The table lists the Fermi velocity, lattice parameter c and density of states near the Fermi level of 8 crystals of space group R3m, calculated with optB88-vdW in VASP 6.6.1.

```
crystal  mean Fermi velocity (×10⁵ m/s)  c (Å)  DOS within 0.2 eV of the Fermi level (states/eV per atom)
Cu2PtRh                           3.269  25.89                                                       1.12
Cu2PtIr                           3.363  25.97                                                       0.99
NiCu2Pt                           3.513  25.10                                                       0.90
CoCu2Pt                           3.638  25.27                                                       0.85
TaS2                              2.484  18.43                                                       0.81
ZnRuAs2                           3.575  19.47                                                       0.77
ZnPtAs2                           5.573  18.78                                                       0.54
InCuTe2                           3.780  21.91                                                       0.16
```

The Fermi velocity ranges from 2.484 ×10⁵ m/s for TaS2 to 5.573 ×10⁵ m/s for ZnPtAs2. There is a tendency for the density of states near the Fermi level to be lower in crystals whose Fermi velocity is higher. One exception is Cu2PtIr. Its Fermi velocity is higher than that of TaS2 (3.363 ×10⁵ m/s against 2.484 ×10⁵ m/s), but its density of states near the Fermi level, 0.99 states/eV per atom, is higher than that of TaS2, 0.81 states/eV per atom.